Here you will find calculated values of the ionisation energy and minimum direct gap for 10 films that contain aluminium. The calculations were done with HSEsol in VASP 6.6.1. The geometries were not relaxed with the method used for the values here, but with PBEsol.

| crystal | crystal structure | film | ionisation energy (eV) | minimum direct gap (eV) |
|---|---|---|---|---|
| Y2ScAlO6(11-20) | – | 8 Å, O at the surface | 7.165 | 5.2 |
| Ga3AlN4(010) | Cm | 7.9 Å | 6.623 | 3.2 |
| Sc5Al5In10P4N16(010) | – | 8 Å, P at the surface | 6.231 | 2.1 |
| Sc5Al5In10As4N16(010) | – | 8 Å, As at the surface | 6.108 | 1.9 |
| AlInP2(11-20) | R3m | 8.0 Å | 6.001 | 2.4 |
| Al3In2As2P3(11-20) | R3m | 8.1 Å | 5.913 | 2.2 |
| GaAlAs2(11-20) | P3m1 | 10.0 Å | 5.748 | 2.3 |
| AlIn2AsP2(11-20) | P3m1 | 6.1 Å | 5.739 | 1.3 |
| AlIn2Sb2As(11-20) | P3m1 | 4.4 Å | 5.488 | 2.1 |
| Al3SbAs2(010) | Imm2 | 18.6 Å | 5.329 | 1.7 |

There is a tendency, with some exceptions, for the ionisation energy to be higher in crystals where the minimum direct gap is larger. Compare GaAlAs2(11-20) with Sc5Al5In10As4N16(010). Although GaAlAs2(11-20) has the larger minimum direct gap (2.3 eV, against 1.9 eV for Sc5Al5In10As4N16(010)), its ionisation energy of 5.748 eV is lower than the 6.108 eV of Sc5Al5In10As4N16(010). If the table is split into the 6 crystals that contain arsenic and the rest, the mean minimum direct gap is 1.9 eV for the first group and 3.2 eV for the second.